**Results for crystals of space group P-3m1: minimum direct gaps**

Listed below are 9 crystals of space group P-3m1 together with their minimum direct gaps, as calculated with LAK using VASP. The geometries had been optimized with PBEsol prior to the calculations reported here. The mean atomic mass requires no calculation, since it is determined by the formula alone.

| crystal | minimum direct gap (eV) | mean atomic mass (u) |
|---|---|---|
| Y2SO2 | 4.1 | 48.37 |
| Sc2AlN3 | 2.5 | 26.49 |
| Na2CuCl3 | 2.4 | 35.98 |
| CaMg2Sb2 | 2.0 | 66.44 |
| SrZn2N2 | 1.3 | 49.28 |
| ZnPb2SeS2 | 1.3 | 103.81 |
| SrMn2As2 | 1.3 | 69.47 |
| SrCd2As2 | 1.2 | 92.46 |
| CaZn2Sb2 | 0.3 | 82.87 |

- In general, a larger minimum direct gap goes with a lower mean atomic mass, although the trend is not strict.
- The comparison of ZnPb2SeS2 with CaZn2Sb2 departs from the trend: the minimum direct gap is 1.3 eV for ZnPb2SeS2 and 0.3 eV for CaZn2Sb2, but the mean atomic mass is 103.81 u and 82.87 u, so ZnPb2SeS2 has the higher value.
- The 3 crystals that contain zinc have a mean minimum direct gap of 1.0 eV, while the others average 2.2 eV.